**Longitudinal speed of sound, lattice parameter c and maximum zone-centre phonon frequency without LO shift of crystals of the NiAs type that contain arsenic**

The table below lists the longitudinal speed of sound, lattice parameter c and maximum zone-centre phonon frequency without LO shift of 6 crystals of the NiAs type that contain arsenic, which I calculated with PET-OMAD-S in UPET 0.3.1.

\begin{tabular}{lrrr}
\hline
crystal & longitudinal speed of sound (km/s) & c (Å) & max. phonon at Γ, no LO shift (cm⁻¹) \\
\hline
NiAs & 5.02 & 4.9599 & 294.78 \\
TiAs & 5.64 & 6.2423 & 279.68 \\
GaAs & 3.80 & 6.2813 & 174.57 \\
VAs & 6.23 & 6.5151 & 319.05 \\
InAs & 3.51 & 6.8273 & 144.22 \\
NbAs & 5.78 & 6.9060 & 252.45 \\
\hline
\end{tabular}

In terms of maximum zone-centre phonon frequency without LO shift, VAs was at the top with 319.05 cm⁻¹ and InAs at the bottom with 144.22 cm⁻¹. Crystals with a higher longitudinal speed of sound mostly had a higher maximum zone-centre phonon frequency without LO shift as well. One exception was NbAs: its longitudinal speed of sound was higher than that of NiAs (5.78 km/s against 5.02 km/s), yet its maximum zone-centre phonon frequency without LO shift was lower (252.45 cm⁻¹ against 294.78 cm⁻¹).